Crystals that contain antimony: calculated c-axis lattice thermal conductivities at 300 K

The table below lists the c-axis lattice thermal conductivities at 300 K of 15 crystals that contain antimony, calculated with r2SCAN in the unnamed plane-wave code. The values of the mean atomic mass derive from the formula of each crystal, not from the calculations.

```
crystal             mean atomic mass (u)  c-axis lattice thermal conductivity at 300 K (W/(m K))
B7Sb2As2P3 (R3m)                   40.14                                                   53.42
Ga2BSbAs2 (P3m1)                   70.31                                                   32.14
Al5GaSb6 (P3m1)                    77.93                                                   31.94
Ga2SbP (P-4m2)                     73.05                                                   25.22
AlGa2SbAs2 (P3m1)                  73.01                                                   23.04
Ga3SbAsP (P3m1)                    72.80                                                   18.81
Ga4SbAs2P (R3m)                    72.68                                                   18.40
ZnSnSb2 (P-4m2)                   106.90                                                   13.92
Al6Sb2AsP3 (P3m1)                  47.77                                                   13.82
Al3Ga2InSb6 (P3m1)                 88.81                                                   11.94
In3SbAsP (P3m1)                    95.35                                                   11.23
AlIn2Sb2As (P3m1)                  95.84                                                   10.43
In6Sb2AsP3 (P3m1)                  91.69                                                    7.46
AlIn5Sb3As3 (P3m1)                 99.26                                                    6.49
Cu3SbTe4 (I-42m)                  102.85                                                    5.57
```

- The c-axis lattice thermal conductivity at 300 K ranges from 5.57 W/(m K) for Cu3SbTe4 to 53.42 W/(m K) for B7Sb2As2P3.
- The c-axis lattice thermal conductivity at 300 K tends to be lower where the mean atomic mass is higher, although the trend is not strict.
- One departure from the trend involves Al5GaSb6 and Al6Sb2AsP3: Al5GaSb6 has the higher mean atomic mass of the two (77.93 u versus 47.77 u) but the higher c-axis lattice thermal conductivity at 300 K (31.94 W/(m K) versus 13.82 W/(m K)).
- Another departure concerns ZnSnSb2, whose mean atomic mass of 106.90 u exceeds the 91.69 u of In6Sb2AsP3, while its c-axis lattice thermal conductivity at 300 K of 13.92 W/(m K) is higher than the 7.46 W/(m K) obtained for In6Sb2AsP3.
- The mean c-axis lattice thermal conductivity at 300 K is 9.51 W/(m K) for the 5 crystals that contain indium and 23.63 W/(m K) for the rest of the set.